Table of minimum direct gap, mean nearest-neighbour distance and ionisation energy for films that contain tin

This table contains 10 films that contain tin. Their minimum direct gap, mean nearest-neighbour distance and ionisation energy were computed with PBE in the unnamed code.

```
crystal            crystal structure    film  minimum direct gap (eV)  mean nearest-neighbour distance (Å)  ionisation energy (eV)
SnPb3Te3Se(110)               P4/mmm  16.1 Å                     0.19                               3.0877                   4.190
SnPb2Te2Se(10-10)              P-3m1  11.8 Å                     0.48                               3.0152                   4.420
GeSnTeSe(11-20)                  R3m  19.1 Å                     0.52                               2.7597                   4.637
Sn4PbTe4Se(110)                 I4mm   9.6 Å                     0.52                               2.9811                   4.371
SnPbSe2(11-20)                  R-3m  13.0 Å                     0.74                               2.8357                   4.555
Sn2SeS(11-20)                   R-3m   8.4 Å                     1.07                               2.6969                   4.619
SnSe2(110)                     I-42d  22.3 Å                     1.08                               2.5446                   6.119
SnPbTeS(11-20)                   R3m   8.8 Å                     1.11                               2.7680                   4.557
CdSnTeSe(11-20)                  R3m   4.3 Å                     1.94                               2.6903                   5.123
Tl2SnCl6(111)                  Fm-3m  11.9 Å                     2.62                               2.6634                   7.359
```

The minimum direct gap ranges from 0.19 eV for SnPb3Te3Se(110) to 2.62 eV for Tl2SnCl6(111). A general tendency is observed for the minimum direct gap to fall as the mean nearest-neighbour distance rises. The tendency is not followed by SnPbTeS(11-20) and Sn2SeS(11-20). Although the mean nearest-neighbour distance of SnPbTeS(11-20) is larger (2.7680 Å against 2.6969 Å), its minimum direct gap is larger than that of Sn2SeS(11-20) (1.11 eV against 1.07 eV).